## Crystals that contain oxygen: band gaps

Here are band gaps for 7 crystals that contain oxygen. None of these are measured. They were calculated with PW91 in VASP. The atomic positions and cells were first relaxed with r2SCAN. The mean atomic mass does not depend on the method. It follows from the formula.

| crystal | structure | band gap (eV) | mean atomic mass (u) |
|---|---|---|---|
| Sc3Ta2N3O4 | I-4m2 | 0.0 | 50.2 |
| K6Si2O7 | P2_1/c | 3.8 | 26.9 |
| MgTi2O5 | Cmcm | 2.8 | 25.0 |
| LaYZr2O7 | Imma | 3.4 | 47.5 |
| HfTi3O8 | Immm | 2.0 | 37.5 |
| Ta2Bi3N3O4 | I-4m2 | 0.0 | 91.2 |
| Zn2SiSnO6 | R3 | 2.5 | 37.4 |

Compare mean atomic mass and band gap. In most cases, the crystal with the higher mean atomic mass has the smaller band gap. Compare LaYZr2O7 with Zn2SiSnO6. LaYZr2O7 has the higher mean atomic mass: 47.5 u against 37.4 u. Its band gap is larger, though: 3.4 eV against 2.5 eV. Band gaps calculated with PW91 are usually smaller than measured ones. Calculations of this kind leave one question open: can all these crystals be made? Some exist only on paper.